The table lists formation energy, mean nearest-neighbour distance and density for 13 crystals of space group P-6m2 that contain phosphorus, calculated with PET-OMat-S in UPET.

```
crystal    formation energy (eV/atom)  mean nearest-neighbour distance (Å)  density (g/cm³)
Na6BiP                         -0.333                                2.980            2.819
Y2GaP3                         -0.870                                2.751            4.400
Sc2AlP3                        -0.969                                2.620            3.178
Ti2PBr                         -0.882                                2.540            4.965
Ta2AsP                         -0.721                                2.561           11.620
Ca2AgAuP2                      -0.819                                2.718            5.829
SrSnP                          -0.490                                3.013            4.582
Ca3BiP                         -0.776                                2.902            3.251
Mg2PCl                         -1.004                                2.604            2.081
CrMoP2                         -0.548                                2.381            6.455
Sc2BeP2S                       -0.944                                2.315            2.505
Fe2PI                           0.059                                2.414            6.527
Cd3BiAs2P                       0.089                                2.663            5.512
```

Of all entries, SrSnP shows the largest mean nearest-neighbour distance (3.013 Å) and Sc2BeP2S the smallest (2.315 Å). Formation energy and mean nearest-neighbour distance show no consistent connection in these data.